### Crystals of space group P3m1 that contain phosphorus: minimum direct gaps

We look at the minimum direct gaps of 9 crystals of space group P3m1 that contain phosphorus. The numbers are calculated, not measured. The method is PBEsol0, and the program is VASP. These calculations use structures that were relaxed with PBE. Mean atomic mass needs no calculation of the crystal. The formula fixes it.

| crystal | minimum direct gap (eV) | mean atomic mass (u) |
|---|---|---|
| AlGaBP3 | 2.24 | 33.4 |
| Al2In4As3P3 | 1.76 | 69.2 |
| Al3GaIn2P6 | 2.58 | 47.2 |
| Al4In2Sb4AsP | 0.77 | 77.5 |
| Al4Ga2Sb4AsP | 1.38 | 70.0 |
| Al2Sb4As3P3 | 1.27 | 71.6 |
| Al2Ga4As3P3 | 2.26 | 54.2 |
| Al4B2Sb4AsP | 1.18 | 60.2 |
| AlGaInP3 | 2.49 | 50.7 |

Al3GaIn2P6 has the largest minimum direct gap here, 2.58 eV. Al4In2Sb4AsP has the smallest, 0.77 eV. Look at the minimum direct gap and the mean atomic mass side by side. Where the minimum direct gap is larger, the mean atomic mass is mostly lower. Al4Ga2Sb4AsP and Al4B2Sb4AsP do not fit the tendency. Al4Ga2Sb4AsP has a larger minimum direct gap (1.38 eV, against 1.18 eV for Al4B2Sb4AsP). Its mean atomic mass is higher all the same (70.0 u, against 60.2 u). Compare AlGaBP3 with Al2Ga4As3P3. The minimum direct gap is almost equal, 2.24 eV against 2.26 eV. The mean atomic mass, however, is 33.4 u against 54.2 u. Consider the 4 crystals that contain antimony. Their minimum direct gap averages 1.15 eV. For all other crystals, the average is 2.27 eV.